For 13 crystals with the hcp structure, we compute the lattice parameter a, minimum optical phonon frequency, maximum zone-centre phonon frequency without LO shift and density with PET-OMat-S, using UPET, and collect the results in the table below.

| crystal | a (Å) | min. optical phonon at Γ (cm⁻¹) | max. phonon at Γ, no LO shift (cm⁻¹) | density (g/cm³) |
|---|---|---|---|---|
| Ge | 3.005 | 95 | 111.3 | 6.22 |
| Lu | 3.514 | 66 | 114.0 | 9.85 |
| Sm | 3.658 | 40 | 60.1 | 7.29 |
| Pd | 2.775 | 71 | 204.8 | 11.49 |
| Cu | 2.551 | 102 | 244.5 | 8.94 |
| Ag | 2.936 | 66 | 158.2 | 10.03 |
| Rh | 2.726 | 133 | 242.0 | 12.09 |
| W | 2.774 | 11 | 198.2 | 18.42 |
| Nb | 2.880 | -75 | 237.2 | 8.18 |
| La | 3.742 | 14 | 40.3 | 6.13 |
| Ta | 2.903 | -68 | 181.3 | 16.01 |
| Zn | 2.712 | 65 | 168.8 | 7.21 |
| Hf | 3.199 | 73 | 96.8 | 13.23 |

The maximum zone-centre phonon frequency without LO shift and the lattice parameter a mostly move in opposite directions: a higher maximum zone-centre phonon frequency without LO shift usually comes with a smaller lattice parameter a. Compared with Zn, Nb goes against the trend. It has a higher maximum zone-centre phonon frequency without LO shift, 237.2 cm⁻¹ instead of 168.8 cm⁻¹, and still its lattice parameter a of 2.880 Å is larger than the 2.712 Å of Zn. La has the largest lattice parameter a in the table (3.742 Å), and Cu has the smallest lattice parameter a (2.551 Å).

In this table, a negative frequency stands for an imaginary one. An imaginary frequency shows that the structure is not stable in this form.